A table of volume per atom, shear modulus, density and bulk modulus for crystals of space group I4/mmm

Each row is one of 10 crystals of space group I4/mmm, and the columns give its volume per atom, shear modulus, density and bulk modulus as calculated with SevenNet-0 using SevenNet 0.13.0.

```
crystal,volume per atom (Å³),shear modulus (GPa),density (g/cm³),bulk modulus (GPa)
AlGa2Co3,11.852,63,8.014,187.1
Al6CoNi2,14.916,42,4.184,130.7
LiAgS,23.305,7,3.488,30.9
Co2PdSi6,13.956,15,5.193,131.3
TaW2Mo2,16.581,26,14.832,243.3
Ba4PbO5,21.335,30,6.511,65.3
Ti2TaNbCo12,11.849,59,9.432,194.6
Ba3Y2O5F2,18.778,37,5.216,85.1
Nb2W2C3,12.296,77,11.374,322.0
Sr4Hf3O10,14.737,81,6.933,145.0
```

The density ranges from 3.488 g/cm³ for LiAgS up to 14.832 g/cm³ for TaW2Mo2. As a rule, the higher the density, the higher the bulk modulus, though not without exceptions. Not every pair follows this. For Ba4PbO5 and Al6CoNi2 the density is 6.511 g/cm³ and 4.184 g/cm³, and the bulk modulus is 65.3 GPa and 130.7 GPa, so Ba4PbO5 has the higher density but the lower bulk modulus.